**Computed band gaps in crystals of two elements**

For this exercise I calculated the band gaps of 9 crystals of two elements with LDA, running Quantum ESPRESSO 7.5, and collected the results in the table below. I took crystal structures that had already been relaxed with r2SCAN+rVV10. I did not calculate the mean atomic mass. It comes directly from the chemical formula.

```
crystal            band gap (eV)  mean atomic mass (u)
BS (R-3m)                   1.80                  21.4
AlS (R-3m)                  1.26                  29.5
MnCl3 (R-3)                 0.00                  40.3
GeS (Pnma)                  1.00                  52.3
InS (R-3m)                  0.53                  73.4
WS2 (P6_3/mmc)              0.96                  82.7
MoTe2 (P6_3/mmc)            0.73                 117.0
PtSe2 (CdI2 type)           0.00                 117.7
PtTe2 (CdI2 type)           0.00                 150.1
```

MoTe2 and PtSe2 have nearly the same mean atomic mass (117.0 u and 117.7 u) but clearly different band gaps (0.73 eV and 0.00 eV). Crystals with a higher mean atomic mass mostly have a smaller band gap.

Not every pair fits. The band gap of WS2 is larger than that of MnCl3 (0.96 eV against 0.00 eV), although the mean atomic mass of WS2 is higher (82.7 u against 40.3 u). I split the table into the 5 crystals that contain sulfur and the remaining ones. Their mean band gaps are 1.11 eV and 0.18 eV.